### Debye temperature, elastic constant C33, elastic constant C11 and elastic constant C12 of crystals of space group R-3

Calculated Debye temperature, elastic constant C33, elastic constant C11 and elastic constant C12 of 13 crystals of space group R-3. Method PET-MAD-S 1.6, program UPET 0.3.1.

| crystal | elastic Debye temperature (K) | C33 (GPa) | C11 (GPa) | C12 (GPa) |
|---|---|---|---|---|
| NbGaBr6 | 126 | 18.91 | 20.48 | 5 |
| CaPdBr6 | 179 | 47.83 | 42.61 | 15 |
| TiZnI6 | 159 | 59.29 | 39.04 | 13 |
| LiBiF6 | 279 | 59.35 | 45.75 | −4 |
| PdSnH6 | 293 | 61.96 | 54.75 | 3 |
| Li2MoGeS6 | 371 | 118.12 | 93.14 | 26 |
| Li6MoO6 | 634 | 161.12 | 150.83 | 71 |
| HfCu2WO6 | 431 | 251.54 | 335.40 | 186 |
| MgSnO3 | 581 | 252.30 | 307.01 | 128 |
| MgTiO3 | 740 | 275.81 | 320.90 | 132 |
| Li2VSbO6 | 724 | 300.54 | 294.64 | 62 |
| MgGeO3 | 717 | 305.18 | 373.64 | 139 |
| Zr3CN | 531 | 311.72 | 303.03 | 92 |

HfCu2WO6 has the highest elastic constant C12 (186 GPa), and LiBiF6 has the lowest elastic constant C12 (−4 GPa). Crystals with a higher elastic constant C12 mostly have a higher elastic constant C11. Against the trend, NbGaBr6 has a higher elastic constant C12 than LiBiF6, 5 GPa against −4 GPa, while its elastic constant C11 of 20.48 GPa is lower than the 45.75 GPa of LiBiF6. 6 crystals contain oxygen. Their mean elastic constant C12 is 120 GPa, that of the others 21 GPa.